### Volume per atom, density and band gap across crystals of space group F-43m that contain selenium

Below are 11 crystals of space group F-43m that contain selenium with their volume per atom, density and band gap, all computed at the r2SCAN level using VASP.

| crystal | volume per atom (Å³) | density (g/cm³) | band gap (eV) |
|---|---|---|---|
| Ta4GaTe4Se4 | 25.35 | 8.16 | 0.0 |
| Ta4FeTe4Se4 | 25.16 | 8.15 | 0.0 |
| Ta4InTe4Se4 | 26.47 | 8.03 | 0.0 |
| In5AuSe8 | 26.42 | 6.30 | 0.0 |
| In5AgSe8 | 26.57 | 5.86 | 0.0 |
| MgIn4CdSe8 | 26.40 | 5.52 | 1.1 |
| LiIn5Se8 | 26.10 | 5.51 | 0.3 |
| Sc4MnZnSe8 | 24.23 | 4.56 | 0.6 |
| MgSc4ZnSe8 | 24.38 | 4.38 | 1.0 |
| BaSeO4 | 18.41 | 4.21 | 4.1 |
| Mg2SeS | 24.33 | 2.72 | 3.5 |

The highest density in the table belongs to Ta4GaTe4Se4 (8.16 g/cm³), the lowest to Mg2SeS (2.72 g/cm³). On the whole, entries whose band gap is larger show a lower density. Despite a band gap of 1.1 eV, larger than the 0.6 eV of Sc4MnZnSe8, MgIn4CdSe8 has a density of 5.52 g/cm³, which is higher than the 4.56 g/cm³ of Sc4MnZnSe8.